Calculated longitudinal speed of sound and band gap of crystals that contain tellurium

All values in the table were calculated with PBEsol using GPAW. They cover the longitudinal speed of sound and band gap of 20 crystals that contain tellurium.

```
crystal	structure	longitudinal speed of sound (km/s)	band gap (eV)
Ba2WTeO8	I-4	4.013	3.16
Li2Ga2TeS3	C2	4.308	2.43
RbK3Na4Te4	P-43m	2.842	2.02
Mg2ZnCdTe4	P-4m2	3.545	1.47
K2AlInTe4	I-42m	2.799	1.23
NaAlCd2Te4	I-42m	3.131	1.17
RbLuTe2	R-3m	3.024	1.17
Li2Ga2TeSe3	Fmm2	3.671	0.80
NaGa2TlTe4	I422	2.742	0.80
Zn2CdTe2Se	I-4m2	3.701	0.79
Cd4TeSeS2	I-4	3.735	0.67
Ge5Te4S	Cm	3.785	0.44
Cd4Te2SeS	Cm	3.440	0.40
CaSnTe2	P4/mmm	3.723	0.20
Ge4TeSeS2	Cm	3.612	0.20
AlCuTe2	Pmn2_1	4.026	0.17
Cu4SiGeTe6	Cm	3.915	0.00
Ge4Te3Se	Pm-3m	4.345	0.00
ZnHgTeSe	Pmm2	3.302	0.00
HgCdTe2	P-4m2	2.973	0.00
```

No systematic dependence of the longitudinal speed of sound on the band gap is apparent. The highest longitudinal speed of sound belongs to Ge4Te3Se and the lowest longitudinal speed of sound to NaGa2TlTe4. Splitting the table into the 3 crystals that contain sodium and the rest gives mean longitudinal speeds of sound of 2.905 km/s and 3.642 km/s. Band gaps calculated with PBEsol are usually smaller than measured ones.